For 18 crystals of four elements, band gap and volume per atom were calculated with r2SCAN+D4 using VASP 6.6.1. The results are listed below. Unlike the other columns, mean atomic mass follows from the formula alone.

```
crystal     structure  mean atomic mass (u)  band gap (eV)  volume per atom (Å³)
Al3AsPN          P3m1                    33           0.00                 17.40
In4SbAs2P         R3m                    95           0.00                 29.11
BaAlAuH6        F-43m                    41           0.00                 12.72
NaAuC2N2          R-3                    45           1.63                 16.81
Au5PS4Cl2          Cm                   101           1.62                 22.42
Bi4Se3SCl4         Pm                   104           2.02                 27.82
CsGaSeO          Pmm2                    74           0.00                 25.17
CsCaIBr2         Pmma                    92           4.47                 39.97
CsKBi2O6        Fm-3m                    69           0.00                 15.52
CdHgI2Br2        Pmm2                   121           1.86                 37.27
MgZn2In2O6        R3m                    44           0.98                 12.65
AlB2PN2          P3m1                    18           0.00                  9.11
InP2BrO4       P4/mmm                    40           0.00                 12.91
Li2H2SeO5        P2_1                    17           5.01                 10.88
GaSb3Te2S4         Cm                    82           0.83                 26.40
H4C4NO           C2/c                     8           2.65                  8.87
Sr2MgTeO6      P4/mmm                    42           0.00                 12.81
AlInTeSe           Pm                    87           1.24                 30.47
```

At the top of the volume per atom range is CsCaIBr2 with 39.97 Å³. At the bottom is H4C4NO with 8.87 Å³. Crystals with a larger volume per atom mostly have a higher mean atomic mass as well. An exception: Al3AsPN has a volume per atom of 17.40 Å³ against 12.65 Å³ for MgZn2In2O6, so the larger value, but a mean atomic mass of 33 u against 44 u, which is lower.